The maximum atomic spin moment and gap between filled and empty levels shown for the following 16 point defects in crystals that contain chlorine were obtained by calculation, with PBE+D3(BJ) as the method and GPAW 26.7.0 as the code.

```
crystal     crystal structure                                                                                         defect  max. spin moment of an atom (μB)  gap between filled and empty levels (eV)
Mg2BrCl3                 P3m1                                                     Cl vacancy (site 3 of 3), cell of 23 atoms                             0.033                                      0.36
SbI3Cl8                   P-1                                                                                       16.7% Se                             0.161                                      0.10
Al2Se2BrCl               Pmm2  Al vacancy (next to 2 Cl and 4 Se), −1.2% biaxial strain in the (001) plane, cell of 23 atoms                             0.181                                      0.07
BiTeCl                 P6_3mc                      Bi interstitial, −1% biaxial strain in the (0001) plane, cell of 25 atoms                             0.184                                      0.00
ZrNCl                    R-3m                                                                     Se-doped, cell of 24 atoms                             0.213                                      0.00
CdCl2                    R-3m                                                                     In-doped, cell of 36 atoms                             0.272                                      0.18
LiCl                     Immm                            Se-doped, +1.6% biaxial strain in the (110) plane, cell of 32 atoms                             0.329                                      0.22
MgCl2                    R-3m                                               12.5% Se, +2% biaxial strain in the (0001) plane                             0.335                                      0.00
ZrHfCl8                    P2                                                                     Te-doped, cell of 30 atoms                             0.357                                      0.78
NbCl4                    C2/m                                                                      S-doped, cell of 30 atoms                             0.407                                      0.29
NbS2Cl2                  C2/m                                                              Nb interstitial, cell of 31 atoms                             0.620                                      0.00
NiCl2                    R-3m                                             7.14% Se, −4.5% biaxial strain in the (0001) plane                             1.447                                      0.00
CuHClF                    R3m                             Co-doped, −1% biaxial strain in the (0001) plane, cell of 32 atoms                             1.806                                      0.06
CrAlCl2O2                Pmm2                                                                                          25% N                             2.396                                      0.00
VBrCl                      Cm                                                                      S-doped, cell of 36 atoms                             2.412                                      0.08
MnCl2                P4_2/nmc                                                                   Mn vacancy, cell of 23 atoms                             4.189                                      0.36
```

No clear trend links the gap between filled and empty levels to the maximum atomic spin moment in the data shown.